For 6 crystals that contain sulfur, the effective hole mass, effective electron mass and band gap were calculated with GLLB-SC in GPAW and collected in the table below. Relaxed structures were taken from prior r2SCAN+D3(BJ) calculations. Mean atomic masses were taken from the formulas, not from the calculations.

| crystal | hole mass (mₑ) | mean atomic mass (u) | electron mass (mₑ) | band gap (eV) |
|---|---|---|---|---|
| WSeS (P-6m2) | 0.78 | 98.3 | 0.4 | 1.094 |
| Sn3Se2S4 (P-1) | 0.90 | 71.4 | 0.4 | 2.040 |
| ZrPtS4 (P2/m) | 0.62 | 69.1 | 0.4 | 1.192 |
| Li2S (rutile) | 0.97 | 15.3 | 0.5 | 5.492 |
| W2TeS3 (C2/m) | 0.86 | 98.6 | 0.6 | 1.077 |
| Hf2PtS6 (C2/m) | 0.63 | 82.7 | 1.2 | 1.853 |

Li2S came out with the largest band gap (5.492 eV), while W2TeS3 had the smallest (1.077 eV). Where the mean atomic mass was higher, the band gap was mostly smaller. Sn3Se2S4 and ZrPtS4 did not fit this. The mean atomic mass of Sn3Se2S4 was higher (71.4 u against 69.1 u), but its band gap, 2.040 eV, was larger than the 1.192 eV of ZrPtS4.